# Results for sheets that contain antimony: ionisation energy and minimum direct gap

Below are ionisation energy and minimum direct gap of 11 sheets that contain antimony, all computed with r2SCAN using GPAW.

| crystal | ionisation energy (eV) | minimum direct gap (eV) |
|---|---|---|
| PbSb2Te4 | 5.28 | 1.2 |
| AgSbBr4 | 6.33 | 1.7 |
| SbAsI6 | 6.30 | 2.4 |
| Sb2AsPSe8 | 5.48 | 0.8 |
| Sb2AsPS8 | 5.85 | 1.4 |
| NaSbBr4 | 6.96 | 2.4 |
| BiSb3Te3Se3 | 5.34 | 1.1 |
| SbI3 | 6.38 | 2.6 |
| BaSb2Te4 | 5.56 | 1.4 |
| Sb2Se3 | 5.30 | 1.2 |
| BiSbTeSe2 | 5.84 | 1.4 |

SbI3 shows the largest minimum direct gap here (2.6 eV), while Sb2AsPSe8 shows the smallest (0.8 eV). Broadly, a crystal with a higher ionisation energy also has a larger minimum direct gap. This does not hold for Sb2AsPSe8 and PbSb2Te4. Although Sb2AsPSe8 has the higher ionisation energy (5.48 eV against 5.28 eV), its minimum direct gap of 0.8 eV is smaller than the 1.2 eV of PbSb2Te4. Averaged over the 4 crystals that contain selenium, the minimum direct gap is 1.1 eV. For the rest it is 1.9 eV.